**Films with (110) faces that contain zinc: mean nearest-neighbour distance, surface energy and work function**

Calculations with PBE in VASP were performed for 17 films with (110) faces that contain zinc, and the resulting mean nearest-neighbour distance, surface energy and work function are collected in the table below.

| crystal | crystal structure | film | mean nearest-neighbour distance (Å) | surface energy (J/m²) | work function (eV) |
|---|---|---|---|---|---|
| La2ZnAu(110) | P4/mmm | 10.7 Å | 3.13 | 0.769 | 2.94 |
| ZrHfZn2(110) | P4mm | 4.3 Å | 2.79 | 1.403 | 3.80 |
| ZnAu(110) | CsCl type | 6.7 Å | 2.75 | 0.725 | 4.64 |
| ZnSnSb2(110) | I-42d | 6.8 Å | 2.72 | 0.451 | 4.62 |
| Ti2Zn(110) | I4/mmm | 6.4 Å | 2.70 | 1.876 | 4.18 |
| ZnPt(110) | P4/mmm | 10.2 Å | 2.67 | 1.533 | 4.66 |
| TiZn(110) | CsCl type | 4.4 Å | 2.64 | 1.675 | 4.30 |
| Zn2CuAg(110) | P4/mmm | 4.3 Å | 2.61 | 0.895 | 4.29 |
| ZnCuSn(110) | Fmmm | 9.1 Å | 2.59 | 0.643 | 4.26 |
| ZnNiCuPt(110) | Pmm2 | 6.5 Å | 2.57 | 1.304 | 4.99 |
| ZnCu(110) | CsCl type | 8.4 Å | 2.57 | 1.086 | 4.56 |
| ZnCu4(110) | I4/m | 8.2 Å | 2.50 | 1.544 | 4.25 |
| Zn2CoAu(110) | P4/mmm | 4.4 Å | 2.50 | 0.905 | 4.50 |
| ZnNi(110) | P4/mmm | 9.6 Å | 2.49 | 1.569 | 4.45 |
| TiZnNiCu(110) | P4mm | 6.5 Å | 2.49 | 1.388 | 4.26 |
| Zn2GaNi3(110) | P4/mmm | 5.9 Å | 2.45 | 1.368 | 4.60 |
| ZnO(110) | rock salt | 9.2 Å | 2.07 | 1.355 | 5.23 |

In this set of crystals, the mean nearest-neighbour distance shows no clear dependence on the surface energy.